Surface energy and mean nearest-neighbour distance computed for films that contain tungsten

Below are surface energy and mean nearest-neighbour distance of 15 films that contain tungsten. All values were calculated with r2SCAN using the unnamed code.

| crystal | crystal structure | film | surface energy (J/m²) | mean nearest-neighbour distance (Å) |
|---|---|---|---|---|
| WPbO4(001) | I4_1/a | 9.0 Å | 0.381 | 1.913 |
| WSiO4(110) | I4_1md | 8.7 Å | 0.588 | 1.732 |
| Nb2VWO8(010) | Cmm2 | 3.4 Å | 1.095 | 1.938 |
| NbWSi2C4(11-20) | P3m1 | 6.3 Å | 1.956 | 1.886 |
| W2MoSi5Ge(010) | Cm | 4.6 Å | 2.168 | 2.487 |
| VW3Si6Ge2(100) | C2/m | 11.8 Å | 2.213 | 2.544 |
| Pt3W(100) | I4/mmm | 3.9 Å | 2.226 | 2.585 |
| TaWSi4(010) | Cmmm | 11.9 Å | 2.309 | 2.556 |
| TaW2Si6(100) | C2/m | 7.9 Å | 2.378 | 2.544 |
| Zr2WSi2(100) | P4/mbm | 10.0 Å | 2.662 | 2.578 |
| NbWMo2(010) | Cmm2 | 9.1 Å | 2.982 | 2.694 |
| W2C(010) | Pbcn | 12.1 Å | 3.234 | 2.083 |
| ZrWC2(11-20) | P-6m2 | 6.2 Å | 3.288 | 2.089 |
| W4Mo3(110) | I4/mmm | 8.9 Å | 3.347 | 2.667 |
| NbW8(100) | I4/mmm | 14.3 Å | 4.352 | 2.686 |

NbW8(100) has the highest surface energy in the table, 4.352 J/m², and WPbO4(001) the lowest, 0.381 J/m². As a rule, the entries with larger mean nearest-neighbour distances also show higher surface energies. The trend breaks for Pt3W(100) and ZrWC2(11-20). Although the mean nearest-neighbour distance of Pt3W(100) is larger, at 2.585 Å against 2.089 Å, its surface energy of 2.226 J/m² is lower than the 3.288 J/m² of ZrWC2(11-20).